The table below lists the minimum optical phonon frequency and band gap of 10 crystals that contain germanium, as calculated with PBEsol in VASP 6.6.1.

| crystal | min. optical phonon at Γ (cm⁻¹) | band gap (eV) |
|---|---|---|
| Zr3GeO8 (Cmmm) | 62.0 | 2.31 |
| TiSi2GeO8 (P-1) | 95.0 | 1.70 |
| Hf2GeO6 (Immm) | −289.5 | 0.81 |
| Si9Ge (R3m) | 67.2 | 0.42 |
| SiGe2Sn (I-42d) | 61.6 | 0.34 |
| TiMnRhGe (F-43m) | 216.6 | 0.16 |
| Ni2SiGe (Pmc2_1) | 125.4 | 0.00 |
| GePbAs2 (I-42d) | 30.0 | 0.00 |
| SiGeSn2 (R3m) | 45.6 | 0.00 |
| ZnNiGe2 (P-3m1) | 102.9 | 0.00 |

The minimum optical phonon frequency ranges from −289.5 cm⁻¹ for Hf2GeO6 to 216.6 cm⁻¹ for TiMnRhGe. For the crystals listed here, the minimum optical phonon frequency cannot be predicted from the band gap in any clear way. The band gaps from PBEsol are, as a rule, smaller than measured band gaps. Each negative frequency in the table is taken to represent an imaginary mode, and it follows that the structure is not stable in this form.